## Calculated longitudinal speed of sound and estimated Vickers hardness of crystals of space group Amm2

For 9 crystals of space group Amm2, longitudinal speed of sound and estimated Vickers hardness were computed. The method was MACE-MPA-0, and the program was MACE 0.3.16. The table shows the results.

| crystal | longitudinal speed of sound (km/s) | estimated Vickers hardness (GPa) |
|---|---|---|
| GaIn3Sb4 | 3.542 | 2.86 |
| Ga3InSb3As | 3.786 | 3.31 |
| AlGa3Sb2As2 | 4.298 | 4.22 |
| Al2In2SbAs3 | 4.358 | 3.69 |
| GaIn3SbP3 | 4.520 | 4.05 |
| Al3GaSb2As2 | 4.742 | 4.28 |
| Al3BSb2As2 | 4.752 | 3.96 |
| Ga3BP3N | 5.184 | 5.47 |
| Al3BP3N | 7.860 | 7.28 |

Where the estimated Vickers hardness is higher, the longitudinal speed of sound is mostly higher too. AlGa3Sb2As2 does not follow this. Its estimated Vickers hardness is higher than that of Al3BSb2As2, 4.22 GPa against 3.96 GPa. Yet its longitudinal speed of sound is lower: 4.298 km/s against 4.752 km/s.